Calculations with PBEsol in Quantum ESPRESSO were carried out for 11 crystals of space group Pm-3m, and the resulting Poisson's ratio and density are tabulated below.

| crystal | Poisson's ratio | density (g/cm³) |
|---|---|---|
| NbSe | 0.328 | 6.9 |
| Cs3RbBr4 | 0.300 | 3.7 |
| Sc4BiSb3 | 0.281 | 6.3 |
| Pb4SeS3 | 0.270 | 7.9 |
| Ba3MgS4 | 0.268 | 4.0 |
| Ba4SeS3 | 0.264 | 4.6 |
| La3ScN | 0.262 | 6.0 |
| Ca4Se3S | 0.231 | 3.6 |
| Sr3BiP | 0.215 | 4.5 |
| Na4H3F | 0.195 | 1.8 |
| NaLi3H4 | 0.118 | 1.0 |

The Poisson's ratio ranges from 0.118 for NaLi3H4 to 0.328 for NbSe. If the crystals are compared pairwise, the one with the higher density mostly also has the higher Poisson's ratio. An exception to this is found in La3ScN and Cs3RbBr4. The density of La3ScN is higher (6.0 g/cm³ against 3.7 g/cm³), yet its Poisson's ratio is lower, at 0.262 compared with 0.300.